A comparison of density and lattice parameter a across crystals of space group P6/mmm that contain germanium

This table summarises the density and lattice parameter a of 14 crystals of space group P6/mmm that contain germanium. The values are not measured but were calculated with PET-OMat-S in UPET. The mean atomic mass given in the table is not a result of the calculations but follows directly from the formula.

| crystal | density (g/cm³) | a (Å) | mean atomic mass (u) |
|---|---|---|---|
| FeNiGe2 | 7.51 | 4.99 | 64.9 |
| ScFe6Ge6 | 7.56 | 5.06 | 62.8 |
| MoGe | 7.64 | 5.42 | 84.3 |
| La2Zn3Ni4Ge3 | 7.67 | 5.36 | 77.2 |
| TiFe6Ge6 | 7.77 | 5.02 | 63.0 |
| ScMn6Ge2Sn4 | 7.84 | 5.31 | 76.5 |
| MgCo6Ge6 | 7.86 | 5.07 | 62.6 |
| ZrFe6Ge6 | 7.96 | 5.06 | 66.3 |
| NbFe6Ge6 | 8.15 | 5.02 | 66.4 |
| La2Zn3Pd4Ge3 | 8.19 | 5.45 | 93.1 |
| YCo6Ge6 | 8.25 | 5.10 | 67.6 |
| LuMn6Ge2Sn4 | 8.75 | 5.33 | 86.5 |
| LuCo6Ge6 | 9.17 | 5.08 | 74.2 |
| HfCo6Ge6 | 9.37 | 5.04 | 74.5 |

The lattice parameter a and the mean atomic mass rise together in most cases, though not in every pair of crystals. MgCo6Ge6 departs from this trend. Its lattice parameter a is larger than that of NbFe6Ge6 (5.07 Å against 5.02 Å), yet its mean atomic mass is lower (62.6 u against 66.4 u). Of the crystals listed, La2Zn3Pd4Ge3 has the largest lattice parameter a, at 5.45 Å, and FeNiGe2 the smallest lattice parameter a, at 4.99 Å.